Quantum ESPRESSO calculations with PBEsol gave the work function, surface energy and density of states near the Fermi level of the 11 films with (110) faces tabulated below.

| crystal | crystal structure | film | work function (eV) | surface energy (J/m²) | DOS within 0.2 eV of the Fermi level (states/eV per atom) |
|---|---|---|---|---|---|
| Al4Ni(110) | I4/m | 17.3 Å | 4.413 | 0.9 | 0.480 |
| NiO(110) | rock salt | 4.4 Å | 4.751 | 1.0 | 0.610 |
| CoNiSi2(110) | P4/mmm | 11.8 Å | 4.849 | 1.0 | 0.570 |
| LiPd(110) | CsCl type | 4.2 Å | 3.933 | 1.1 | 0.473 |
| Au(110) | fcc | 13.0 Å | 5.022 | 1.3 | 0.278 |
| TiZnPd2(110) | P4/mmm | 6.8 Å | 4.542 | 1.4 | 0.822 |
| RuO2(110) | Pa-3 | 3.4 Å | 5.216 | 1.6 | 0.829 |
| MoAs(110) | I4_1md | 5.9 Å | 4.526 | 1.8 | 0.730 |
| Ta(110) | bcc | 18.6 Å | 4.846 | 2.6 | 1.303 |
| V(110) | bcc | 4.2 Å | 4.763 | 2.7 | 1.729 |
| Ru(110) | fcc | 6.7 Å | 4.479 | 3.3 | 1.164 |

Surface energy and density of states near the Fermi level tend to rise together: a higher surface energy mostly means a higher density of states near the Fermi level. Au(110) and NiO(110) run against the tendency. Au(110) has the higher surface energy, 1.3 J/m² against 1.0 J/m², yet the lower density of states near the Fermi level, 0.278 states/eV per atom against 0.610 states/eV per atom. The surface energy is highest for Ru(110) and lowest for Al4Ni(110), at 3.3 J/m² and 0.9 J/m².